The table lists the density and lattice parameter a of 6 crystals of space group P-62m that contain gold, calculated with PBEsol in GPAW 26.7.0. The mean atomic mass is fixed by the formula of each crystal.

```
crystal     mean atomic mass (u)  density (g/cm³)   a (Å)
Nb3Au2TeS6                    83              7.4  5.6554
ScAuP                         91              8.9  6.7407
ZrHfAl2Au2                   120             11.0  6.7795
CoAuAs                       110             12.2  7.2626
Au6Si2C                      139             14.1  7.7955
Au6Si2B                      139             14.1  7.7836
```

Au6Si2C has the largest lattice parameter a in the set, 7.7955 Å, while Nb3Au2TeS6 has the smallest lattice parameter a, 5.6554 Å. As a tendency, the lattice parameter a increases with the density.